**Surface energy, band gap and work function of films that contain selenium**

Below, surface energy, band gap and work function for 18 films that contain selenium. All of it was calculated in VASP 6.6.1 at the PBEsol level.

```
crystal,crystal structure,film,surface energy (J/m²),band gap (eV),work function (eV)
LaSe(110),rock salt,6.4 Å,0.98,0.00,2.5
LuSe(110),rock salt,3.9 Å,0.99,0.00,3.2
Ta2Se(100),P4/nmm,6.7 Å,2.14,0.00,4.0
TaPbSe2(11-20),P-6m2,6.8 Å,0.95,0.00,4.3
Ti4ZnAs4Se(001),I4/mmm,5.1 Å,0.71,0.00,4.3
CrSe(11-20),NiAs type,5.5 Å,0.78,0.00,4.4
VCrSe2(10-10),P-3m1,6.3 Å,0.56,0.00,4.6
NiSbSe(001),P2_13,6.0 Å,0.67,0.00,4.6
TiSe(100),Pnma,9.6 Å,1.40,0.00,4.7
AuSe(010),C2/m,5.6 Å,0.84,0.00,4.8
NiSeS(001),P2_1/c,8.6 Å,0.37,0.00,4.9
PdSeS(001),P2_1/c,5.7 Å,0.59,0.00,4.9
PdSe2(100),Pa-3,12.6 Å,0.35,0.00,4.9
CoSe(10-10),NiAs type,6.2 Å,0.60,0.00,5.0
PtTeSe(11-20),P3m1,7.9 Å,1.00,0.00,5.0
CuSe2(010),Pnnm,6.1 Å,0.22,0.00,5.2
TlCu2Se2(101),I4/mmm,3.7 Å,0.37,0.00,5.2
AgSe(110),zinc blende,8.3 Å,0.35,0.00,5.7
```

Crystals with a higher surface energy tend to have a smaller work function, though not in every case. PtTeSe(11-20) breaks this: its surface energy is higher than that of VCrSe2(10-10), 1.00 J/m² against 0.56 J/m², yet its work function is larger, 5.0 eV against 4.6 eV.